These are calculated values, not measured ones: bulk modulus and Debye temperature for 10 crystals that contain oxygen, computed with PET-OMat-S+D3(BJ) using UPET.

| crystal | bulk modulus (GPa) | elastic Debye temperature (K) |
|---|---|---|
| SrBiBrO2 (Cmcm) | 45 | 256 |
| Zn3CdO4 (P-4m2) | 124 | 321 |
| TiO2 (Fd-3m) | 92 | 353 |
| Hf3VO8 (Cm) | 158 | 373 |
| CrSbO4 (Cmcm) | 84 | 387 |
| Y2VAlO7 (Cm) | 117 | 441 |
| GaCuW2O8 (P2) | 159 | 445 |
| Ti2TaVO8 (Cm) | 176 | 500 |
| Ca2TiMn2O8 (C2/m) | 131 | 559 |
| Mg3ZnO4 (P4/mmm) | 168 | 776 |

There is a tendency for the bulk modulus to be higher where the Debye temperature is higher. Compare CrSbO4 with Zn3CdO4: at 387 K against 321 K, the Debye temperature of CrSbO4 is higher, while its bulk modulus of 84 GPa is lower than the 124 GPa of Zn3CdO4. The bulk modulus ranges from 45 GPa for SrBiBrO2 up to 176 GPa for Ti2TaVO8.